### Calculated volume per atom and density for crystals of two elements

This table gives computed volume per atom and density for 11 crystals of two elements. The calculations used LDA as implemented in VASP. Unlike the other columns, the mean atomic mass comes from the formula.

| crystal | structure | volume per atom (Å³) | mean atomic mass (u) | density (g/cm³) |
|---|---|---|---|---|
| RbCl | CsCl type | 27.20 | 60.46 | 3.69 |
| LuH2 | rutile | 11.23 | 59.00 | 8.72 |
| ZnSe | I-4m2 | 21.57 | 72.18 | 5.56 |
| NbH | I4/mmm | 9.66 | 46.96 | 8.07 |
| PdS | P4_2/m | 16.47 | 69.24 | 6.98 |
| SrMg3 | P-6m2 | 27.78 | 40.13 | 2.40 |
| LuY | P4/mmm | 27.44 | 131.94 | 7.98 |
| Ca3Mg | Fm-3m | 32.55 | 36.13 | 1.84 |
| ZnO | rock salt | 9.40 | 40.69 | 7.19 |
| SmS | zinc blende | 31.01 | 91.21 | 4.88 |
| InAs | Imm2 | 28.12 | 94.87 | 5.60 |

A higher density usually goes with a smaller volume per atom in this set. An exception appears for InAs and RbCl. Their densities are 5.60 g/cm³ and 3.69 g/cm³, so the density of InAs is higher. Their volumes per atom are 28.12 Å³ and 27.20 Å³, so the volume per atom of InAs is larger. Although its atoms take up more room, InAs is denser than RbCl. Its atoms are heavier on average, at 94.87 u against 60.46 u. Density equals mean atomic mass over volume per atom. The higher mass of InAs fully accounts for its higher density. LuH2 and ZnO form one more exception. The higher density belongs to LuH2 (8.72 g/cm³, compared with 7.19 g/cm³ for ZnO). The volume per atom of LuH2, at 11.23 Å³, is larger than the 9.40 Å³ found for ZnO. LuH2 is denser than ZnO despite its larger volume per atom. The reason is the mean atomic mass, which is 59.00 u for LuH2 and 40.69 u for ZnO. Since density is this mass divided by the volume per atom, the heavier atoms outweigh the extra room. NbH and LuY have nearly the same density, at 8.07 g/cm³ and 7.98 g/cm³. Their volumes per atom differ clearly, at 9.66 Å³ and 27.44 Å³.